Defect formation energy, outward shift of the neighbours and maximum shift of a host atom for a set of magnesium vacancies in crystals that contain oxygen

For 8 magnesium vacancies in crystals that contain oxygen, the defect formation energy, outward shift of the neighbours and maximum shift of a host atom were calculated with r2SCAN, using VASP 6.6.1, and are given in the following table.

```
crystal,crystal structure,defect,defect formation energy (eV),mean outward shift of neighbours (Å),max. shift of a host atom (Å)
MgCO3,R-3c,"Mg vacancy, cell of 39 atoms",10.19,0.12,0.136
Mg3Zn2CdO6,P3m1,"Mg vacancy (site 2 of 3), cell of 35 atoms",9.26,0.26,0.356
Mg4ZnCdO6,Cm,"Mg vacancy (site 1 of 4), cell of 35 atoms",9.01,0.26,0.505
Mg2Zn2CdO5,Cm,"Mg vacancy (site 2 of 2), cell of 29 atoms",8.93,0.22,0.259
MgZnO2,I4_1/amd,"Mg vacancy, cell of 31 atoms",7.79,0.14,0.213
RbMgBO3,P6_3/mmc,"Mg vacancy, cell of 35 atoms",5.77,0.51,0.569
Mg2ZnHgO4,P4/mmm,"Mg vacancy, cell of 31 atoms",4.00,0.21,0.226
MgTi2O4,spinel,"Mg vacancy, cell of 27 atoms",1.68,0.12,0.117
```

Crystals with a larger outward shift of the neighbours tend to have a larger maximum shift of a host atom as well. The largest maximum shift of a host atom in the table belongs to the Mg vacancy in RbMgBO3, with 0.569 Å, and the smallest to the Mg vacancy in MgTi2O4, with 0.117 Å.

All defects considered are neutral. Their energies are given for exchange of atoms with the pure elements.